The table below lists 6 crystals of space group P6_3/mmc with their volume per atom, density and net spin moment per atom, all calculated with r2SCAN in GPAW 26.7.0.

```
crystal  volume per atom (Å³)  density (g/cm³)  net moment per atom (μB)
CoCu3                   11.56             8.97                     0.433
CsMnI3                  41.39             4.56                     0.000
MgVN2                    9.16             4.68                     0.233
CsNiI3                  38.70             4.91                     0.000
InCo2                   14.37             8.96                     1.109
CoNi3                   10.63             9.18                     1.033
```

As a rule of thumb for this table, the higher the density, the larger the net spin moment per atom, although the trend is not strict. For CoCu3 against InCo2 it works the other way: the higher density belongs to CoCu3 (8.97 g/cm³ against 8.96 g/cm³), but the net spin moment per atom of CoCu3 is smaller (0.433 μB against 1.109 μB). On average, the net spin moment per atom is 0.858 μB for the 3 crystals that contain cobalt and 0.078 μB for all others.